The table lists the formation energy and elastic constant C33 of 6 crystals that contain oxygen. All values were calculated with MACE-MPA-0+D3(BJ) in MACE.

```json
[
  {"crystal": "ZnPb3O4 (I4mm)", "formation energy (eV/atom)": -1.23, "C33 (GPa)": 30},
  {"crystal": "Na2TlAgO2 (I4mm)", "formation energy (eV/atom)": -0.94, "C33 (GPa)": 40},
  {"crystal": "SiO2 (P3_221)", "formation energy (eV/atom)": -3.00, "C33 (GPa)": 103},
  {"crystal": "MgScGaO4 (R3m)", "formation energy (eV/atom)": -2.91, "C33 (GPa)": 238},
  {"crystal": "LaScAl2O6 (R3)", "formation energy (eV/atom)": -3.49, "C33 (GPa)": 305},
  {"crystal": "LaAl2GaO6 (R3)", "formation energy (eV/atom)": -2.97, "C33 (GPa)": 328}
]
```

Compare the formation energy with the elastic constant C33. Where the formation energy is higher, the elastic constant C33 tends to be lower. The tendency does not hold for Na2TlAgO2 and ZnPb3O4. The formation energy of Na2TlAgO2 is -0.94 eV/atom, that of ZnPb3O4 is -1.23 eV/atom. The elastic constant C33 of Na2TlAgO2 is 40 GPa, that of ZnPb3O4 is 30 GPa, so it is higher for Na2TlAgO2. These calculations do not settle whether each crystal can be made. Several may exist only on paper.